# Maximum gap near the Fermi level and substitution energy across point defects in crystals that contain aluminium

The table lists maximum gap near the Fermi level and substitution energy for 11 point defects in crystals that contain aluminium, all computed with PBEsol in the unnamed code.

| crystal | crystal structure | defect | max. gap near the Fermi level (eV) | substitution energy (eV) |
|---|---|---|---|---|
| Sc4AlN5 | I4/m | S-doped, cell of 30 atoms | 0.2 | 1.1 |
| Al6Ge5 | R-3c | Sn-doped, cell of 44 atoms | 0.2 | 0.7 |
| Al2Ga5Sb7 | Imm2 | In-doped, cell of 28 atoms | 0.3 | 0.1 |
| AlGaInP3 | P3m1 | Mg-doped, +1% biaxial strain in the (0001) plane, cell of 24 atoms | 1.0 | 0.2 |
| Cs2AlAgCl6 | Fm-3m | Sn-doped, cell of 40 atoms | 1.9 | 2.2 |
| AlN | wurtzite | Sb-doped, cell of 72 atoms | 2.1 | 6.5 |
| ScZnAlO4 | R3m | Cu-doped, −3% biaxial strain in the (0001) plane, cell of 28 atoms | 2.3 | 2.6 |
| Al2GaInO6 | Cm | Sn-doped, cell of 40 atoms | 2.4 | 1.3 |
| MgAl2O4 | Cmcm | H-doped, cell of 70 atoms | 4.2 | 7.4 |
| LaAlO3 | R-3c | In-doped, cell of 40 atoms | 4.2 | 5.2 |
| AlPO4 | I-4 | Si-doped, cell of 30 atoms | 5.5 | 4.4 |

At 7.4 eV, the substitution energy of H-doped MgAl2O4 is the highest here. The substitution energy of In-doped Al2Ga5Sb7, 0.1 eV, is the lowest. The maximum gap near the Fermi level and the substitution energy tend to move together: larger maximum gap near the Fermi level, higher substitution energy. One exception is Mg-doped AlGaInP3. Its maximum gap near the Fermi level is larger than that of S-doped Sc4AlN5 (1.0 eV vs 0.2 eV), but its substitution energy is lower (0.2 eV vs 1.1 eV). Sn-doped Al2GaInO6 and Sb-doped AlN also break the trend: Sn-doped Al2GaInO6 has the larger maximum gap near the Fermi level (2.4 eV against 2.1 eV), yet its substitution energy is lower (1.3 eV against 6.5 eV). Split the table: the 3 crystals that contain gallium average 0.5 eV in substitution energy, the others 3.8 eV. Defect energies here are for neutral defects, with atoms exchanged with the pure elements.